# Crystals of space group P3m1: calculated density, minimum direct gap and mean nearest-neighbour distance

We consider 9 crystals of space group P3m1. Their density, minimum direct gap and mean nearest-neighbour distance were calculated at the revPBE level with Quantum ESPRESSO 7.5 and are listed in the table. The mean atomic mass needs no calculation, since it follows from the chemical formula alone.

```
crystal   mean atomic mass (u)  density (g/cm³)  minimum direct gap (eV)  mean nearest-neighbour distance (Å)
LaYO3                    55.16            5.911                     4.47                                 2.34
Mg2SeS                   39.91            2.597                     2.82                                 2.52
GaAlP2                   39.66            3.114                     1.55                                 2.39
YInO3                    50.34            6.171                     1.81                                 2.24
Al2GaN3                  27.62            4.112                     2.80                                 1.92
LaLuO3                   72.38            8.037                     4.52                                 2.27
B3SbAsP                  43.35            4.866                     1.37                                 2.06
LuYO3                    62.37            7.741                     4.36                                 2.25
Al3SbAsP                 51.43            3.418                     0.58                                 2.48
```

In general, the density is higher where the mean atomic mass is higher, with some exceptions. Mg2SeS runs against this trend. Its mean atomic mass is higher than that of Al2GaN3 (39.91 u against 27.62 u), yet its density is lower (2.597 g/cm³ against 4.112 g/cm³). The density of Mg2SeS is below that of Al2GaN3 even though the atoms of Mg2SeS are heavier on average. This is explained by the volume per atom of 25.52 Å³ for Mg2SeS, compared with 11.15 Å³ for Al2GaN3, since the density is the mean atomic mass over the volume per atom. The tendency likewise fails for Al3SbAsP and B3SbAsP. At 51.43 u, the mean atomic mass of Al3SbAsP is higher than the 43.35 u of B3SbAsP, while its density, at 3.418 g/cm³, is lower than that of B3SbAsP (4.866 g/cm³). The lower density of Al3SbAsP compared with B3SbAsP, despite its heavier atoms, follows from the volume per atom. Each atom in Al3SbAsP occupies 24.99 Å³, while in B3SbAsP it occupies only 14.79 Å³, and since density is mean atomic mass over volume per atom, this outweighs the difference in mass. The density ranges from 2.597 g/cm³ for Mg2SeS to 8.037 g/cm³ for LaLuO3.